We have now calculated the defect formation energy and maximum shift of a host atom for 11 point defects in crystals that contain gallium, using SevenNet-l3i5+D3(BJ) in SevenNet, and the results are collected in the table.

\begin{tabular}{lrrrr}
\hline
crystal & crystal structure & defect & defect formation energy (eV) & max. shift of a host atom (Å) \\
\hline
GaInSe2 & P-6m2 & F interstitial, cell of 33 atoms & -2.684 & 0.08 \\
GaBP2 & R3m & Ga-on-B antisite, cell of 28 atoms & -1.060 & 0.35 \\
GaInS2 & P-6m2 & In-on-Ga antisite, cell of 32 atoms & 0.140 & 0.12 \\
Ga3InTe2Se2 & P3m1 & Ga interstitial, cell of 33 atoms & 0.569 & 0.25 \\
AlGaB4N6 & Pm & N vacancy (site 3 of 6), cell of 23 atoms & 1.196 & 0.23 \\
Zn2Al3GaO8 & R-3m & Ga-on-Zn antisite, cell of 28 atoms & 1.209 & 0.03 \\
Ga2In4As3P3 & Cm & As-on-Ga antisite (next to 1 As and 3 P), cell of 24 atoms & 1.593 & 0.14 \\
GaIn3Te2Se2 & P3m1 & In vacancy (site 1 of 3), cell of 31 atoms & 1.731 & 1.35 \\
Ga6As5P & P3m1 & As vacancy (site 3 of 5), cell of 35 atoms & 2.623 & 0.41 \\
GaIn3Se2S2 & R3m & In vacancy (next to 1 Ga and 3 S), cell of 31 atoms & 3.058 & 1.37 \\
Al6GaInN8 & Pm & N vacancy (site 4 of 8), cell of 31 atoms & 4.361 & 0.59 \\
\hline
\end{tabular}

None of the other crystals reaches the maximum shift of a host atom of the In vacancy in GaIn3Se2S2, which is 1.37 Å, and none goes below that of the Ga-on-Zn antisite in Zn2Al3GaO8, which is 0.03 Å. Where the defect formation energy is higher, the maximum shift of a host atom is usually larger too.

A case that breaks the pattern is the Ga-on-Zn antisite in Zn2Al3GaO8 next to the Ga-on-B antisite in GaBP2. Its defect formation energy is higher, 1.209 eV compared with -1.060 eV, and still its maximum shift of a host atom is smaller, 0.03 Å compared with 0.35 Å. If we take only the 4 crystals that contain selenium, their mean maximum shift of a host atom is 0.76 Å, while the rest of the table averages 0.27 Å. All defects here are neutral. Their energies refer to atoms exchanged with the pure elements.